Computed minimum optical phonon frequency, maximum zone-centre phonon frequency without LO shift and mean nearest-neighbour distance for crystals that contain selenium

This table gives calculated minimum optical phonon frequency, maximum zone-centre phonon frequency without LO shift and mean nearest-neighbour distance for 10 crystals that contain selenium. The calculations used PET-MAD-S 1.6+D3(BJ) and were run in UPET 0.3.1. The mean atomic mass is set by the formula alone, not by the calculations.

| crystal | structure | min. optical phonon at Γ (cm⁻¹) | max. phonon at Γ, no LO shift (cm⁻¹) | mean atomic mass (u) | mean nearest-neighbour distance (Å) |
|---|---|---|---|---|---|
| ZnAl2Se4 | I-42m | 91.5 | 416.43 | 62.2 | 2.408 |
| Cu2WSe2S2 | Fmm2 | 76.4 | 436.39 | 76.1 | 2.285 |
| Zn2TeSe | P-4m2 | 67.4 | 202.01 | 84.3 | 2.506 |
| Sb2Te2Se | R-3m | 43.8 | 185.06 | 115.5 | 2.980 |
| Cd3SeS2 | P3m1 | 31.1 | 295.85 | 80.1 | 2.548 |
| ZnCdSe2 | R3m | 27.6 | 232.08 | 83.9 | 2.491 |
| Y2TeSe2 | I-4m2 | 22.6 | 225.45 | 92.7 | 2.804 |
| Ta3SeI7 | P6_3mc | 16.3 | 278.69 | 137.3 | 2.739 |
| Sr2SeCl2 | Ibam | −53.9 | 218.21 | 65.0 | 2.902 |
| TaInSe2S2 | Pm | −60.5 | 334.36 | 86.3 | 2.517 |

By maximum zone-centre phonon frequency without LO shift, Cu2WSe2S2 comes out on top with 436.39 cm⁻¹ and Sb2Te2Se at the bottom with 185.06 cm⁻¹. The mean nearest-neighbour distance mostly goes down as the maximum zone-centre phonon frequency without LO shift goes up. Ta3SeI7 and Zn2TeSe go against this. Ta3SeI7 has the higher maximum zone-centre phonon frequency without LO shift (278.69 cm⁻¹ against 202.01 cm⁻¹), yet its mean nearest-neighbour distance is larger (2.739 Å against 2.506 Å). The mean maximum zone-centre phonon frequency without LO shift is 204.17 cm⁻¹ among the 3 crystals that contain tellurium and 316.00 cm⁻¹ among the others. Negative values in the table are imaginary frequencies. Where one shows up, the structure is not stable as given.